## Density, mean nearest-neighbour distance and band gap: results for crystals that contain nitrogen

Calculations with LDA in VASP 6.6.1 gave density, mean nearest-neighbour distance and band gap for 11 crystals that contain nitrogen, as tabulated below. Mean atomic mass comes directly from the chemical formula, not from the calculations.

| crystal | density (g/cm³) | mean nearest-neighbour distance (Å) | mean atomic mass (u) | band gap (eV) |
|---|---|---|---|---|
| ScAl3N4 (P-43m) | 3.38 | 1.921 | 22.7 | 3.17 |
| YGa2N3 (P2_1/m) | 6.02 | 1.965 | 45.1 | 1.30 |
| YScGa2N4 (P2/m) | 6.32 | 2.170 | 41.2 | 1.29 |
| GaN (R-3m) | 6.02 | 1.728 | 41.9 | 0.83 |
| GaN (rock salt) | 7.58 | 2.093 | 41.9 | 0.59 |
| KCu2BN2 (I4/mmm) | 5.08 | 1.830 | 34.2 | 0.42 |
| NbCu2BrN2 (P-6m2) | 7.26 | 2.100 | 54.7 | 0.00 |
| Ru6CN2 (P312) | 10.84 | 2.028 | 71.8 | 0.00 |
| W3MoN4 (P-6m2) | 14.70 | 2.164 | 87.9 | 0.00 |
| ZrCr2MoN4 (P3m1) | 7.83 | 2.070 | 43.4 | 0.00 |
| ZrHfN2 (P4/mmm) | 10.87 | 2.248 | 74.4 | 0.00 |

The table shows a tendency for band gap to be smaller where density is higher. YScGa2N4 and KCu2BN2 do not fit this pattern. Density is higher for YScGa2N4 (6.32 g/cm³ against 5.08 g/cm³), while its band gap is larger (1.29 eV against 0.42 eV).

Measured band gaps are usually larger than those calculated with LDA.